The table lists the Debye temperature, bulk modulus and shear modulus of 11 crystals that contain oxygen. All values were calculated with MACE-MPA-0 in MACE 0.3.16.

```
crystal	elastic Debye temperature (K)	bulk modulus (GPa)	shear modulus (GPa)
SiGe3O8 (P2/m)	801.52	221.8	145
VCrO3 (R32)	614.67	204.8	78
HfTiNb2O8 (Cmm2)	502.36	195.4	74
HfZn2GeO6 (R3)	512.95	164.7	86
AlCoNO (Pmc2_1)	473.58	122.3	43
InAuO2 (R-3m)	270.06	107.6	37
La2MgHfO6 (R3)	416.24	104.0	64
NiSnBi2O6 (R3)	331.86	103.1	48
LaZn3O4 (P-43m)	245.07	99.8	18
Li2Ga2SiGe3O12 (P1)	441.36	99.2	38
Li6PbO5 (I4mm)	477.17	84.3	43
```

There is a tendency for Debye temperature and shear modulus to move in the same direction. Crystals with a higher Debye temperature mostly show a higher shear modulus. The trend does not hold for Li6PbO5 and La2MgHfO6. Li6PbO5 has a higher Debye temperature than La2MgHfO6 (477.17 K and 416.24 K). Its shear modulus of 43 GPa is still lower than the 64 GPa of La2MgHfO6. The mean shear modulus is 90 GPa for the 3 crystals that contain germanium. It is 51 GPa for all other crystals listed.